# Point defects in crystals that contain selenium: distance to the site's neighbours, density of states near the Fermi level and change in volume per atom

This table covers 8 point defects in crystals that contain selenium and gives distance to the site's neighbours, density of states near the Fermi level and change in volume per atom for each. The values come from r2SCAN calculations run in VASP.

```
crystal	crystal structure	defect	mean distance to neighbours (Å)	DOS within 0.4 eV of the Fermi level (states/eV per atom)	change in volume (%)
LaY3Se4	Pm-3m	Zr-doped, cell of 32 atoms	2.792	0.531	-2.335
Sn5Se7	C2/m	20% Bi	2.841	0.295	0.041
CdPd5Se	P4/mmm	5% Pt	2.809	0.342	0.048
CuRh2Se4	spinel	Pt-doped, cell of 28 atoms	2.513	0.419	0.710
Ti3Te2Se2	Pm	25% Br	2.732	0.680	0.874
PdSbSe	P2_13	Br-doped, cell of 24 atoms	2.769	0.349	1.369
GaIn2Te2Se	P3m1	25% Pb	3.254	0.304	3.161
Pd4Se3S5	R3	20% I	2.659	0.586	7.529
```

The highest density of states near the Fermi level belongs to Ti3Te2Se2 with 25% Br (0.680 states/eV per atom), and the lowest density of states near the Fermi level to Sn5Se7 with 20% Bi (0.295 states/eV per atom). Sort the rows by density of states near the Fermi level, and the distance to the site's neighbours mostly falls. Compare Ti3Te2Se2 with 25% Br with Pt-doped CuRh2Se4. The density of states near the Fermi level is 0.680 states/eV per atom for Ti3Te2Se2 with 25% Br and 0.419 states/eV per atom for Pt-doped CuRh2Se4. The distance to the site's neighbours is 2.732 Å and 2.513 Å. So Ti3Te2Se2 with 25% Br has the higher density of states near the Fermi level and yet the larger distance to the site's neighbours.